### Crystals that contain magnesium: calculated effective hole mass and minimum direct gap

We report the effective hole mass and minimum direct gap of 10 crystals that contain magnesium, calculated at the rSCAN level with VASP. The calculations employ structures relaxed in advance with r2SCAN. The mean atomic mass is not a calculated quantity but follows directly from the chemical formula.

```
crystal              hole mass (mₑ)  minimum direct gap (eV)  mean atomic mass (u)
MgTiO3 (C2/m)                 2.280                    3.196                    24
MgSc2O4 (I4/mmm)              1.082                    3.479                    25
Mg5Zn2O7 (Immm)               1.592                    3.546                    26
Mg3Zn2Cd3S8 (Pm)              0.583                    2.398                    50
Lu2MgO4 (I4/mmm)              1.355                    4.064                    63
Mg5Hg3SeS7 (P3m1)             0.465                    0.946                    64
MgCd5SeS5 (P31m)              0.465                    1.801                    69
Mg3Zn2Cd3Se8 (Pm)             0.412                    1.749                    73
Mg3Zn2Cd3Te8 (Pm)             0.342                    1.597                    98
MgZnCd3Te4Se (C222)           0.265                    1.397                   102
```

In broad terms, the effective hole mass tends to be larger where the minimum direct gap is larger. Lu2MgO4 and MgTiO3 run counter to this tendency. The minimum direct gap of Lu2MgO4 (4.064 eV) exceeds that of MgTiO3 (3.196 eV), whereas the effective hole mass of Lu2MgO4 (1.355 mₑ) is smaller than that of MgTiO3 (2.280 mₑ). The minimum direct gap declines consistently through Mg3Zn2Cd3S8 2.398 eV, Mg3Zn2Cd3Se8 1.749 eV, Mg3Zn2Cd3Te8 1.597 eV, a sequence in which only one element changes, down a single group. A mean minimum direct gap of 3.571 eV is obtained for the 4 crystals that contain oxygen, as opposed to 1.648 eV for the rest of the set.